# Computed formation energy and maximum zone-centre phonon frequency without LO shift of crystals of space group I-4m2 that contain nitrogen

Given below: formation energy and maximum zone-centre phonon frequency without LO shift of 10 crystals of space group I-4m2 that contain nitrogen. All values were calculated with MACE-MPA-0, using MACE 0.3.16.

```
crystal     formation energy (eV/atom)  max. phonon at Γ, no LO shift (cm⁻¹)
Y2ScInN4                       -1.2427                                477.16
Ta2Bi3N3O4                     -1.0128                                539.43
YAl2InN4                       -0.7997                                612.12
YScIn2N4                       -0.7549                                492.59
ScAlIn2N4                      -0.5537                                506.06
Sc2InBN4                       -0.5119                                846.48
LaTaCd2N4                      -0.4715                                604.47
Zr2Mo2CN                       -0.4654                                593.24
MnMoN                          -0.2755                                586.26
AlIn2Sb2N                       0.1083                                346.48
```

Of all entries, AlIn2Sb2N has the highest formation energy and Y2ScInN4 the lowest: 0.1083 eV/atom and -1.2427 eV/atom. Maximum zone-centre phonon frequency without LO shift and formation energy appear unrelated in these data. The 3 crystals that contain yttrium have a mean formation energy of -0.9324 eV/atom, the others one of -0.4546 eV/atom.